Computed Debye temperature, Poisson's ratio and longitudinal speed of sound for a set of crystals of space group P6_3mc

The table lists the Debye temperature, Poisson's ratio and longitudinal speed of sound of 17 crystals of space group P6_3mc, calculated with PET-OMat-S in UPET.

```
crystal     elastic Debye temperature (K)  Poisson's ratio  longitudinal speed of sound (km/s)
Cs3K3ZnSe4                         136.44            0.311                                 2.6
GeSn2C                             260.96            0.298                                 4.1
VSbC2                              356.36            0.342                                 5.3
CaGe2                              328.52            0.209                                 4.8
CaCuBi                             228.79            0.245                                 3.5
TiAlWC                             509.79            0.232                                 6.2
LuScOs4                            255.36            0.376                                 4.4
ZnS                                357.88            0.289                                 5.4
ZrNiGe                             427.67            0.255                                 5.7
VGaC2                              462.93            0.355                                 6.7
SnC                                477.85            0.199                                 6.0
LiFeN                              440.50            0.303                                 5.5
La4CdS6O                           269.03            0.318                                 4.4
Si2SnC3                            735.86            0.201                                 8.5
GeSn3C2                            291.40            0.296                                 4.4
LiCdSb                             186.65            0.272                                 2.9
Ga2InSb3                           214.40            0.263                                 3.6
```

The longitudinal speed of sound ranged from 2.6 km/s for Cs3K3ZnSe4 to 8.5 km/s for Si2SnC3. In most cases, a higher Debye temperature was accompanied by a higher longitudinal speed of sound.

For GeSn2C and LuScOs4, the relation was reversed: GeSn2C had the higher Debye temperature (260.96 K, compared with 255.36 K), yet its longitudinal speed of sound (4.1 km/s) was lower than that of LuScOs4 (4.4 km/s). The 7 crystals that contain carbon had a mean longitudinal speed of sound of 5.9 km/s, compared with 4.3 km/s for the remainder.